### Calculated degrees of spin polarisation near the Fermi level for crystals of space group R3c

This log entry collects the degrees of spin polarisation near the Fermi level of 6 crystals of space group R3c, calculated at the LDA level in VASP. The column for mean atomic mass is fixed by each formula and was not calculated.

```json
[
  {"crystal": "VAlO3", "degree of spin polarisation (%)": 100, "mean atomic mass (u)": 25.2},
  {"crystal": "TiGaO3", "degree of spin polarisation (%)": 93, "mean atomic mass (u)": 33.1},
  {"crystal": "BiFeO3", "degree of spin polarisation (%)": 68, "mean atomic mass (u)": 62.6},
  {"crystal": "TiFeO3", "degree of spin polarisation (%)": 66, "mean atomic mass (u)": 30.3},
  {"crystal": "TiVO3", "degree of spin polarisation (%)": 54, "mean atomic mass (u)": 29.4},
  {"crystal": "ScTiO3", "degree of spin polarisation (%)": 4, "mean atomic mass (u)": 28.2}
]
```

Plotted against each other, degree of spin polarisation near the Fermi level and mean atomic mass scatter without a clear trend in this set.